Here we look at 12 crystals of space group R3 that contain silicon. For each one, PET-OMat-S calculations in UPET gave the mean nearest-neighbour distance, elastic constant C11 and elastic constant C33 shown in the table.

```
crystal     mean nearest-neighbour distance (Å)  C11 (GPa)  C33 (GPa)
Si3Ge3N8                                   1.77      405.5     439.92
Fe4Si3Ge                                   2.29      363.3     379.45
Co7NiSi8                                   2.31      373.1     373.43
Os4Si3Ge                                   2.39      345.4     364.86
MnFeCo6Si8                                 2.29      366.8     364.37
CrRu3Si4                                   2.38      348.9     339.44
Ni3RuSi4                                   2.37      282.0     323.98
Co4SiGe3                                   2.35      277.7     294.71
Ru4SiPb3                                   2.53      174.4     192.97
Ru4SiC3                                    2.03      242.8     184.90
Pd4SiGe3                                   2.58      137.4     179.10
Si6Ge7Sn                                   2.43      137.5     146.52
```

Where the mean nearest-neighbour distance is larger, the elastic constant C11 is usually lower. Not every pair follows this. For CrRu3Si4 and Ru4SiC3 the mean nearest-neighbour distance is 2.38 Å and 2.03 Å, and the elastic constant C11 is 348.9 GPa and 242.8 GPa, so CrRu3Si4 has the larger mean nearest-neighbour distance but the higher elastic constant C11. Os4Si3Ge and Co4SiGe3 also break the trend. Of the two, Os4Si3Ge has the larger mean nearest-neighbour distance, 2.39 Å compared with 2.35 Å, yet its elastic constant C11, 345.4 GPa, is higher than that of Co4SiGe3, 277.7 GPa. Pd4SiGe3 has the largest mean nearest-neighbour distance, 2.58 Å, and Si3Ge3N8 the smallest, 1.77 Å.